### Results for elastic constant C11 and Debye temperature of crystals of three elements

The following table gives the calculated elastic constant C11 and Debye temperature of 9 crystals of three elements. The calculations were carried out with PET-OMat-S in UPET.

<table>
<tr><th>crystal</th><th>structure</th><th>C11 (GPa)</th><th>elastic Debye temperature (K)</th></tr>
<tr><td>Ge5Sn2C</td><td>R3m</td><td>108</td><td>301.09</td></tr>
<tr><td>Al3Ni4Sn</td><td>Im-3m</td><td>187</td><td>409.81</td></tr>
<tr><td>Hf5P4C</td><td>I4/m</td><td>291</td><td>372.09</td></tr>
<tr><td>Hg5Te4Se</td><td>R3m</td><td>55</td><td>139.20</td></tr>
<tr><td>Al4Co3Ni</td><td>R3</td><td>241</td><td>494.96</td></tr>
<tr><td>MgSiO3</td><td>R3c</td><td>443</td><td>953.15</td></tr>
<tr><td>Ta2PdO6</td><td>P4_2/mnm</td><td>244</td><td>417.83</td></tr>
<tr><td>AlInP2</td><td>P3m1</td><td>121</td><td>375.56</td></tr>
<tr><td>ZnHg3Se4</td><td>P-43m</td><td>57</td><td>167.34</td></tr>
</table>

In general, a higher Debye temperature is accompanied by a higher elastic constant C11, although the relation is not strict. Comparison of Al3Ni4Sn with Hf5P4C shows a departure from this pattern. The Debye temperature of Al3Ni4Sn is higher (409.81 K compared with 372.09 K), whereas its elastic constant C11 is lower (187 GPa compared with 291 GPa). A nearly equal Debye temperature is found for Hf5P4C (372.09 K) and AlInP2 (375.56 K), whereas the elastic constant C11 is 291 GPa for the former and 121 GPa for the latter. The values of the elastic constant C11 extend from 55 GPa, obtained for Hg5Te4Se, up to 443 GPa, obtained for MgSiO3.